### Calculated density and lattice parameter a of crystals of space group P-62m that contain phosphorus

The table lists the density and lattice parameter a of 16 crystals of space group P-62m that contain phosphorus, calculated with PBEsol in VASP 6.6.1.

```
crystal       density (g/cm³)  a (Å)
RbK2Ti3P3Br6             3.46   7.23
Rb2KTi3P3Br6             3.59   7.23
CaAgP                    5.17   6.93
TiGaP                    5.49   6.66
NbGaP                    6.96   6.90
Ca3Hg3As2P               7.25   7.54
TiRuP                    7.42   6.20
CoNiP                    7.89   5.76
ZrRuP                    8.28   6.41
CuPdP                    8.42   6.05
TaP                     10.03   6.15
TiOsP                   10.88   6.22
Ta6AsP5                 11.62   5.67
HfRuP                   11.76   6.37
PdPtP                   12.72   6.35
W6P5N                   12.92   5.48
```

The largest lattice parameter a belongs to Ca3Hg3As2P (7.54 Å), the smallest to W6P5N (5.48 Å). Ranking the crystals by lattice parameter a and by density gives broadly opposite orders, with a larger lattice parameter a usually meaning a lower density.

HfRuP departs from this tendency: its lattice parameter a is larger than that of CoNiP (6.37 Å against 5.76 Å), yet its density is higher (11.76 g/cm³ against 7.89 g/cm³). Replacing one element by the next heavier one in its group gives no steady trend in the lattice parameter a: TiRuP 6.20 Å, ZrRuP 6.41 Å, HfRuP 6.37 Å. The lattice parameter a hardly separates ZrRuP (6.41 Å) from PdPtP (6.35 Å), while the density does: 8.28 g/cm³ against 12.72 g/cm³.

These results do not establish that every crystal listed can be synthesised. Some are known only as calculated structures.